## Computed maximum gap near the Fermi level and distance to the site's neighbours for a set of point defects in crystals that contain silicon

We begin with a table of 13 point defects in crystals that contain silicon and their maximum gap near the Fermi level and distance to the site's neighbours. The values come from calculations with HSE06, carried out in the unnamed code.

| crystal | crystal structure | defect | max. gap near the Fermi level (eV) | mean distance to neighbours (Å) |
|---|---|---|---|---|
| BaSi2 | Pnma | Pt-doped, cell of 24 atoms | 0.58 | 2.502 |
| Ag2HgSiTe2Se2 | C2 | Au-doped, cell of 32 atoms | 0.72 | 2.699 |
| Cu2SiS3 | Cc | 25% V | 0.86 | 2.246 |
| Ca3SiO | Imma | 25% S | 1.09 | 2.646 |
| ZnCu2SiSe4 | Pmn2_1 | 25% Cd | 1.65 | 2.645 |
| SiB3 | Imma | Sn-doped, cell of 32 atoms | 1.67 | 2.170 |
| SiC | P6_3mc | 3.12% In | 1.81 | 2.114 |
| MgSiO3 | C2/c | 25% Sb | 2.24 | 1.993 |
| Si2N2O | Cmc2_1 | Mo-doped, cell of 60 atoms | 3.06 | 1.930 |
| Si3N4 | P6_3/m | Au-doped, cell of 42 atoms | 3.08 | 2.030 |
| MgSiN2 | Pna2_1 | F-doped, cell of 32 atoms | 3.90 | 1.874 |
| SiO2 | I-42d | 25% Bi | 3.97 | 2.097 |
| Y2Si2O7 | P2_1/m | H-doped, cell of 44 atoms | 4.06 | 1.746 |

- Of all the crystals listed, H-doped Y2Si2O7 has the largest maximum gap near the Fermi level, at 4.06 eV. The smallest maximum gap near the Fermi level belongs to Pt-doped BaSi2, at 0.58 eV.
- The maximum gap near the Fermi level and the distance to the site's neighbours tend to move in opposite directions: where the maximum gap near the Fermi level is larger, the distance to the site's neighbours is mostly smaller.
- The tendency is not without exceptions. Compare SiO2 with 25% Bi with Mo-doped Si2N2O: the maximum gap near the Fermi level of SiO2 with 25% Bi, 3.97 eV, is larger than the 3.06 eV of Mo-doped Si2N2O, and yet the distance to the site's neighbours of SiO2 with 25% Bi, 2.097 Å, is larger than that of Mo-doped Si2N2O, 1.930 Å.
- If we take the 3 crystals that contain nitrogen, their mean maximum gap near the Fermi level is 3.35 eV. For the remaining crystals it is 1.86 eV.